**Calculated Fermi velocities of crystals that contain vanadium**

The calculations used LDA as implemented in Quantum ESPRESSO. They were carried out for 6 crystals that contain vanadium. The table gives the resulting Fermi velocities. Each crystal structure was first relaxed with PBEsol. The present values were calculated afterwards. Unlike the other columns, the mean atomic mass is fixed by the formula.

| crystal | mean Fermi velocity (×10⁵ m/s) | mean atomic mass (u) |
|---|---|---|
| TaVC2 (P4/mmm) | 5.30 | 63.98 |
| TaVH (Cm) | 4.53 | 77.63 |
| ScVMnCo (P4mm) | 2.35 | 52.44 |
| VZn3 (Cu3Au type) | 3.74 | 61.77 |
| VNi2 (Immm) | 3.53 | 56.11 |
| VNiSi (half-Heusler) | 1.46 | 45.91 |

Where the Fermi velocity is higher, the mean atomic mass is mostly higher too. TaVC2 and TaVH go against this tendency. TaVC2 has the higher Fermi velocity, 5.30 ×10⁵ m/s against 4.53 ×10⁵ m/s. Yet its mean atomic mass is lower, 63.98 u against 77.63 u. The Fermi velocity ranges from 1.46 ×10⁵ m/s for VNiSi to 5.30 ×10⁵ m/s for TaVC2.